# Crystals with the rock-salt structure: minimum direct gap, effective hole mass and effective electron mass

Calculations with LDA, run in FLEUR MaX-R8.1, supply the minimum direct gap, effective hole mass and effective electron mass of the 10 crystals with the rock-salt structure in the table. The crystal structures rest on a relaxation with PBEsol, carried out before the present calculations. The formula alone determines the mean atomic mass, so this column is not a calculated result.

```
crystal,minimum direct gap (eV),mean atomic mass (u),hole mass (mₑ),electron mass (mₑ)
CaSe,2.8,60,0.4,0.37
BaS,2.1,85,0.5,0.42
CsF,5.5,76,1.8,0.39
SrSe,2.6,83,0.4,0.37
SrO,3.2,52,0.8,0.50
BaSe,2.0,108,0.5,0.39
CaTe,2.5,84,0.3,0.34
SrS,2.7,60,0.5,0.40
LiBr,4.9,43,1.0,0.34
MgS,3.6,28,0.5,0.34
```

As a rule, the crystals with the larger minimum direct gap show the lower mean atomic mass. One exception involves CsF and SrO. Although CsF has the larger minimum direct gap, with 5.5 eV against 3.2 eV, its mean atomic mass of 76 u is higher than that of SrO, 52 u.